The table lists ionisation energy and band gap for 14 films with (11-20) faces. All values were calculated with r2SCAN in VASP. Each crystal structure was first relaxed with PBEsol, then used in these calculations.

| crystal | crystal structure | film | ionisation energy (eV) | band gap (eV) |
|---|---|---|---|---|
| Al2PN(11-20) | R3m | 3.4 Å | 6.1 | 3.143 |
| SiC3(11-20) | R3m | 4.2 Å | 4.8 | 0.696 |
| Pb2SeS(11-20) | P3m1 | 10.1 Å | 4.5 | 1.746 |
| Zn3Cd2SeS4(11-20) | R3m | 5.9 Å | 6.1 | 2.422 |
| Zn4TeS3(11-20) | P3m1 | 5.9 Å | 5.9 | 2.561 |
| KGdS2(11-20) | R-3m | 4.0 Å | 5.3 | 3.225 |
| TlBiTeSe(11-20) | R3m | 6.6 Å | 4.5 | 0.411 |
| AlB2Sb2As(11-20) | P3m1 | 7.6 Å | 5.0 | 0.601 |
| MgS2(11-20) | R-3m | 7.9 Å | 5.4 | 1.531 |
| Mg3Te2S(11-20) | P3m1 | 10.9 Å | 6.0 | 2.836 |
| Ga2AsP(11-20) | R3m | 5.9 Å | 5.4 | 0.486 |
| MgCd3Te2S2(11-20) | R3m | 8.7 Å | 5.8 | 1.998 |
| AlInCu2O4(11-20) | R-3m | 4.6 Å | 4.5 | 0.549 |
| LaAlH6(11-20) | R-3m | 9.7 Å | 5.5 | 2.573 |

Look at band gap and ionisation energy side by side. A larger band gap usually comes with a higher ionisation energy. One exception is Pb2SeS(11-20) compared with Ga2AsP(11-20). The band gap of Pb2SeS(11-20) is larger (1.746 eV against 0.486 eV). Its ionisation energy, 4.5 eV, is still lower than the 5.4 eV of Ga2AsP(11-20). Look also at KGdS2(11-20) and Zn3Cd2SeS4(11-20). With 3.225 eV, KGdS2(11-20) has the larger band gap of the two, while Zn3Cd2SeS4(11-20) has 2.422 eV. In ionisation energy, though, KGdS2(11-20) comes out lower, with 5.3 eV against 6.1 eV for Zn3Cd2SeS4(11-20).